Listed here are 6 crystals of four elements together with their volume per atom, maximum atomic spin moment and density, which were obtained from r2SCAN calculations in the unnamed plane-wave code. Mean atomic masses were obtained from the formulas and are not outputs of the calculations.

| crystal | mean atomic mass (u) | volume per atom (Å³) | max. spin moment of an atom (μB) | density (g/cm³) |
|---|---|---|---|---|
| CaLi2Mn3O8 (R-3m) | 25 | 11.3 | 2.544 | 3.645 |
| Na4CuPdF8 (P-1) | 30 | 12.5 | 0.763 | 3.920 |
| Ca2TiRuO6 (I4/m) | 33 | 11.3 | 1.118 | 4.779 |
| Sr4MnCuO6 (C2/m) | 47 | 14.6 | 2.922 | 5.339 |
| Ta2VMoO8 (Cm) | 53 | 13.1 | 1.691 | 6.750 |
| Ba3Nb2MnO9 (P-3m1) | 53 | 14.0 | 4.169 | 6.291 |

There is a general tendency for the volume per atom to be larger where the mean atomic mass is higher. This does not hold for Ta2VMoO8 compared with Sr4MnCuO6. With a higher mean atomic mass, 53 u versus 47 u, Ta2VMoO8 nonetheless has a smaller volume per atom, 13.1 Å³ versus 14.6 Å³.